The following table contains calculated values of the mean nearest-neighbour distance and band gap for 10 crystals of space group P-4m2. The calculations were performed in VASP 6.6.1 with SCAN.

<table>
<tr><th>crystal</th><th>mean nearest-neighbour distance (Å)</th><th>band gap (eV)</th></tr>
<tr><td>HgCdSe2</td><td>2.6537</td><td>0.00</td></tr>
<tr><td>GaAl3N4</td><td>1.8958</td><td>3.81</td></tr>
<tr><td>Mg2TeSe</td><td>2.6418</td><td>2.50</td></tr>
<tr><td>ScGaN2</td><td>2.0104</td><td>2.24</td></tr>
<tr><td>ScAlN2</td><td>1.9663</td><td>2.46</td></tr>
<tr><td>Ga2AsN</td><td>2.1385</td><td>0.00</td></tr>
<tr><td>Cd2TeSe</td><td>2.7121</td><td>0.80</td></tr>
<tr><td>ScInN2</td><td>2.1216</td><td>1.56</td></tr>
<tr><td>ScBN2</td><td>1.7765</td><td>0.99</td></tr>
<tr><td>B2PN</td><td>1.7347</td><td>0.72</td></tr>
</table>

- Within this set of crystals, the band gap shows no evident dependence on the mean nearest-neighbour distance.
- HgCdSe2 and Mg2TeSe have almost equal mean nearest-neighbour distances, 2.6537 Å and 2.6418 Å. Their band gaps, however, are clearly different: 0.00 eV and 2.50 eV.
- No monotonic trend in band gap is seen down the group in the series ScBN2 0.99 eV, ScAlN2 2.46 eV, ScGaN2 2.24 eV, ScInN2 1.56 eV.